Using PBEsol in GPAW, density, volume per atom and density of states near the Fermi level were calculated for 18 crystals that contain zinc, and the table gives the results.

| crystal | structure | density (g/cm³) | volume per atom (Å³) | DOS within 0.2 eV of the Fermi level (states/eV per atom) |
|---|---|---|---|---|
| MgZnAg2H6 | Fm-3m | 5.27 | 9.809 | 0.07 |
| ZnFeO2 | P4/mmm | 6.40 | 9.939 | 0.47 |
| Mn3Zn4Fe | P4/mmm | 7.99 | 12.530 | 0.63 |
| Zn4CoCu2Au | Pmmm | 10.39 | 12.876 | 0.45 |
| ZnSn3O4 | Cmmm | 7.20 | 14.004 | 0.26 |
| LiZn | CsCl type | 4.26 | 14.037 | 0.31 |
| Zn2Cr3Au | P-3m1 | 9.13 | 14.659 | 0.87 |
| Li2Zn | P6/mmm | 2.95 | 14.873 | 0.38 |
| TaZn2 | Cmmm | 11.52 | 14.971 | 0.29 |
| Zn3Al2Pt3 | R3m | 10.92 | 15.872 | 0.29 |
| MgZn2 | C2/c | 5.33 | 16.102 | 0.26 |
| Zr2ZnAl2Ni | C2/m | 6.06 | 16.466 | 0.74 |
| ZnAl2Ga2Pt | R3m | 7.23 | 17.364 | 0.32 |
| ZnAlGe | P4mm | 5.25 | 17.399 | 0.38 |
| MgZnAgSb | F-43m | 6.70 | 19.788 | 0.34 |
| CaZn2 | Imma | 4.72 | 20.054 | 0.52 |
| Lu6ZnInC2 | P4/mmm | 10.05 | 20.718 | 0.70 |
| Y2ZnPdSn4 | P4/mmm | 7.86 | 21.780 | 0.43 |

Here, knowing the volume per atom of a crystal says little about its density of states near the Fermi level. The volume per atom hardly separates MgZnAg2H6 (9.809 Å³) from ZnFeO2 (9.939 Å³). Their density of states near the Fermi level, however, does: 0.07 states/eV per atom for MgZnAg2H6 and 0.47 states/eV per atom for ZnFeO2. Looking at the density of states near the Fermi level alone, the range runs from 0.07 states/eV per atom for MgZnAg2H6 to 0.87 states/eV per atom for Zn2Cr3Au. For the 3 crystals that contain magnesium, the mean density of states near the Fermi level comes to 0.22 states/eV per atom. The other crystals give a mean of 0.47 states/eV per atom.